Using VASP, the linear thermal expansion coefficient at 300 K and longitudinal speed of sound of 8 crystals of space group P-43m that contain oxygen were calculated with PBEsol. The results are set out in the table below.

```
crystal  linear thermal expansion at 300 K (×10⁻⁶/K)  longitudinal speed of sound (km/s)
Zn4Se3O                                         7.53                                4.58
Zn4S3O                                          6.56                                5.49
Mg3ZnO4                                         4.88                                7.26
Zn4SeO3                                         6.13                                5.26
Zn4TeO3                                         8.42                                4.80
Zn4SO3                                          5.29                                5.72
MgZn3O4                                         3.91                                6.21
Zn4Te3O                                         7.75                                3.82
```

No crystal in the table exceeds Mg3ZnO4 in longitudinal speed of sound, which reaches 7.26 km/s there, and none falls below Zn4Te3O, at 3.82 km/s. On the whole, the linear thermal expansion coefficient at 300 K is smaller where the longitudinal speed of sound is higher, though the tendency is not without exceptions.

Compare Zn4S3O with Zn4SeO3. The longitudinal speed of sound of Zn4S3O is 5.49 km/s, that of Zn4SeO3 5.26 km/s, and yet the linear thermal expansion coefficient at 300 K of Zn4S3O (6.56 ×10⁻⁶/K) is larger than that of Zn4SeO3 (6.13 ×10⁻⁶/K). In the series Zn4SO3 5.72 km/s, Zn4SeO3 5.26 km/s, Zn4TeO3 4.80 km/s, only one element changes, moving down its group, and the longitudinal speed of sound falls at each step.